The values below are calculated with PBEsol in VASP and cover the density of states near the Fermi level and mean nearest-neighbour distance of 11 films that contain antimony.

| crystal | crystal structure | film | DOS within 0.2 eV of the Fermi level (states/eV per atom) | mean nearest-neighbour distance (Å) |
|---|---|---|---|---|
| MgAgSb(110) | half-Heusler | 4.6 Å | 0.11 | 2.690 |
| CdAgSb(110) | half-Heusler | 4.6 Å | 0.20 | 2.735 |
| InAu2Sb(100) | Pmmn | 6.6 Å | 0.34 | 2.758 |
| Au3Sn8Sb4(001) | – | 10 Å, Sb at the surface | 0.35 | 2.789 |
| Ga2InSb2As(100) | I-4m2 | 5.5 Å | 0.37 | 2.765 |
| InSb(100) | – | 12 Å, Sb at the surface | 0.40 | 3.014 |
| Li2RuSb2(010) | Cmcm | 21.0 Å | 0.42 | 2.724 |
| CaSb2(010) | Cmcm | 8.5 Å | 0.48 | 2.978 |
| MgIn2Sb(010) | Cm | 4.1 Å | 0.51 | 2.898 |
| LaSb2(110) | Cmce | 8.9 Å | 0.71 | 3.005 |
| Zr3PbSb2(001) | – | 8 Å, Pb at the surface | 0.84 | 2.906 |

The mean nearest-neighbour distance mostly increases along with the density of states near the Fermi level: a higher density of states near the Fermi level usually comes with a larger mean nearest-neighbour distance. Compared with Au3Sn8Sb4(001), Li2RuSb2(010) has a higher density of states near the Fermi level (0.42 states/eV per atom against 0.35 states/eV per atom) but a smaller mean nearest-neighbour distance (2.724 Å against 2.789 Å), contrary to the trend. Of all crystals listed, Zr3PbSb2(001) shows the highest density of states near the Fermi level, at 0.84 states/eV per atom, while MgAgSb(110) shows the lowest, at 0.11 states/eV per atom.